Below you'll find maximum zone-centre phonon frequency without LO shift and shear modulus of 12 crystals that contain nitrogen, as calculated with PET-OMAD-S in UPET. Keep in mind that the mean atomic mass is simply worked out from the formula.

| crystal | structure | mean atomic mass (u) | max. phonon at Γ, no LO shift (cm⁻¹) | shear modulus (GPa) |
|---|---|---|---|---|
| AlB5Sb3N3 | Pm | 41 | 1276.79 | 30 |
| Y2Al2GaN5 | R3m | 37 | 781.68 | 46 |
| Ga2In3N5 | R3m | 55 | 673.81 | 63 |
| Mg3VN3 | Cmcm | 24 | 840.80 | 68 |
| Sc7GaN8 | P-6m2 | 31 | 675.03 | 74 |
| Y6GaInN8 | C2/m | 52 | 581.55 | 75 |
| Zr2Nb2VN5 | R3m | 49 | 579.03 | 122 |
| YSc5N6 | P2/m | 33 | 656.87 | 152 |
| ZrTaN2 | Pmma | 75 | 655.63 | 157 |
| Hf2TiN3 | I4/mmm | 74 | 636.30 | 157 |
| HfTiN2 | P4/mmm | 64 | 571.16 | 159 |
| B2PN | R3m | 17 | 995.43 | 174 |

Mostly, the crystals with a higher mean atomic mass show a lower maximum zone-centre phonon frequency without LO shift. AlB5Sb3N3 goes against this: its mean atomic mass is higher than that of Sc7GaN8 (41 u against 31 u), yet its maximum zone-centre phonon frequency without LO shift is higher, 1276.79 cm⁻¹ against 675.03 cm⁻¹. AlB5Sb3N3 has the highest maximum zone-centre phonon frequency without LO shift here (1276.79 cm⁻¹), and HfTiN2 the lowest (571.16 cm⁻¹).